Electron affinity and band gap in films that contain zirconium

GPAW calculations with HSE06@PBE provided the electron affinity and band gap of the 18 films that contain zirconium in the table. Structural relaxation preceded these calculations and was performed with PBEsol.

```json
[
  {"crystal": "Zr3Si3H2N6F4(010)", "crystal structure": "–", "film": "7 Å, H at the surface", "electron affinity (eV)": 2.43, "band gap (eV)": 4.0},
  {"crystal": "Cs2ZrI6(111)", "crystal structure": "Fm-3m", "film": "20.0 Å", "electron affinity (eV)": 3.10, "band gap (eV)": 3.0},
  {"crystal": "Zr3Sn2O10(001)", "crystal structure": "–", "film": "8 Å, Sn at the surface", "electron affinity (eV)": 4.14, "band gap (eV)": 3.3},
  {"crystal": "BaZrS3(11-20)", "crystal structure": "P3m1", "film": "6.7 Å", "electron affinity (eV)": 3.13, "band gap (eV)": 2.9},
  {"crystal": "ZrSe2(100)", "crystal structure": "Pca2_1", "film": "10.0 Å", "electron affinity (eV)": 2.76, "band gap (eV)": 1.6},
  {"crystal": "Ba2ZrS4(100)", "crystal structure": "I4/mmm", "film": "12.3 Å", "electron affinity (eV)": 3.20, "band gap (eV)": 1.9},
  {"crystal": "MgZr2O5(001)", "crystal structure": "Cmcm", "film": "10.4 Å", "electron affinity (eV)": 1.30, "band gap (eV)": 5.3},
  {"crystal": "ZrO2(100)", "crystal structure": "P4_2/nmc", "film": "7.2 Å", "electron affinity (eV)": 1.68, "band gap (eV)": 5.4},
  {"crystal": "ZrHfSO3(010)", "crystal structure": "–", "film": "10 Å, S at the surface", "electron affinity (eV)": 3.96, "band gap (eV)": 3.7},
  {"crystal": "ZrNF(001)", "crystal structure": "P2_1/c", "film": "10.6 Å", "electron affinity (eV)": 1.22, "band gap (eV)": 2.5},
  {"crystal": "ZrGeO4(100)", "crystal structure": "C2/m", "film": "16.9 Å", "electron affinity (eV)": 2.81, "band gap (eV)": 5.3},
  {"crystal": "ZrPtGe(110)", "crystal structure": "half-Heusler", "film": "10.8 Å", "electron affinity (eV)": 3.73, "band gap (eV)": 0.3},
  {"crystal": "Li2ZrN2(10-11)", "crystal structure": "P-3m1", "film": "7.5 Å", "electron affinity (eV)": 1.93, "band gap (eV)": 2.2},
  {"crystal": "ZrSiO4(110)", "crystal structure": "F-43m", "film": "8.8 Å", "electron affinity (eV)": 4.30, "band gap (eV)": 2.9},
  {"crystal": "ZrSiC2(11-20)", "crystal structure": "P6_3mc", "film": "6.7 Å", "electron affinity (eV)": 2.31, "band gap (eV)": 1.6},
  {"crystal": "CaZrS3(010)", "crystal structure": "Pnma", "film": "7.4 Å", "electron affinity (eV)": 3.57, "band gap (eV)": 2.4},
  {"crystal": "ZrSi3O8(010)", "crystal structure": "Cmmm", "film": "9.5 Å", "electron affinity (eV)": 3.50, "band gap (eV)": 4.5},
  {"crystal": "ZrSO(001)", "crystal structure": "P2_13", "film": "5.7 Å", "electron affinity (eV)": 2.59, "band gap (eV)": 3.5}
]
```

The electron affinity is largest for ZrSiO4(110), at 4.30 eV, and smallest for ZrNF(001), at 1.22 eV. The values show no systematic dependence of the band gap on the electron affinity. The 3 crystals in the table that contain nitrogen differ in mean electron affinity from the others: 1.86 eV compared with 3.07 eV. Although their electron affinity is almost equal, 2.76 eV for ZrSe2(100) and 2.81 eV for ZrGeO4(100), the two differ clearly in band gap: 1.6 eV against 5.3 eV.